The table below lists the maximum atomic spin moment and gap between filled and empty levels of 13 point defects in crystals that contain nitrogen. All values were calculated with r2SCAN in VASP.

| crystal | crystal structure | defect | max. spin moment of an atom (μB) | gap between filled and empty levels (eV) |
|---|---|---|---|---|
| Li2MnN2 | P-3m1 | 4.17% C | 2.966 | 0.3 |
| Ge3N4 | P6_3/m | 5.56% Ag | 0.646 | 0.2 |
| Al3Ga5N8 | P3m1 | Ga vacancy (site 5 of 5), cell of 47 atoms | 0.557 | 0.4 |
| Al2Ga3InN6 | Pm | Ga vacancy (site 1 of 3), cell of 23 atoms | 0.549 | 0.3 |
| YGa2N3 | P3m1 | N interstitial, cell of 25 atoms | 0.430 | 0.5 |
| Li4HN | I4_1/a | C-doped, cell of 60 atoms | 0.362 | 1.0 |
| MgCN2 | R-3m | In-doped, cell of 64 atoms | 0.359 | 0.4 |
| NaNO2 | Imm2 | Na vacancy, cell of 31 atoms | 0.237 | 0.1 |
| Si3N4 | P6_3/m | Sb-doped, cell of 28 atoms | 0.225 | 0.2 |
| YSc3AlN5 | Cm | N interstitial, cell of 31 atoms | 0.206 | 0.0 |
| Sr6AlGaN6 | P-6 | Si-doped, cell of 28 atoms | 0.201 | 0.0 |
| AlIn2N3 | Cm | 4.17% Si | 0.186 | 0.1 |
| ZnSiN2 | Pna2_1 | In-doped, cell of 32 atoms | 0.139 | 0.0 |

The maximum atomic spin moment was largest for Li2MnN2 with 4.17% C, at 2.966 μB, and smallest for In-doped ZnSiN2, at 0.139 μB. In most cases, a larger maximum atomic spin moment was accompanied by a larger gap between filled and empty levels.

This did not hold for Li2MnN2 with 4.17% C and C-doped Li4HN. The maximum atomic spin moment of Li2MnN2 with 4.17% C, 2.966 μB, exceeded that of C-doped Li4HN, 0.362 μB, but the gap between filled and empty levels of Li2MnN2 with 4.17% C was smaller, at 0.3 eV against 1.0 eV. A further exception was Ge3N4 with 5.56% Ag, which had a larger maximum atomic spin moment than In-doped MgCN2 (0.646 μB against 0.359 μB), yet its gap between filled and empty levels of 0.2 eV was smaller than that of In-doped MgCN2, at 0.4 eV. With values of maximum atomic spin moment of 0.362 μB and 0.359 μB, C-doped Li4HN and In-doped MgCN2 were almost alike in this respect, yet their gap between filled and empty levels was clearly different: 1.0 eV for C-doped Li4HN and 0.4 eV for In-doped MgCN2.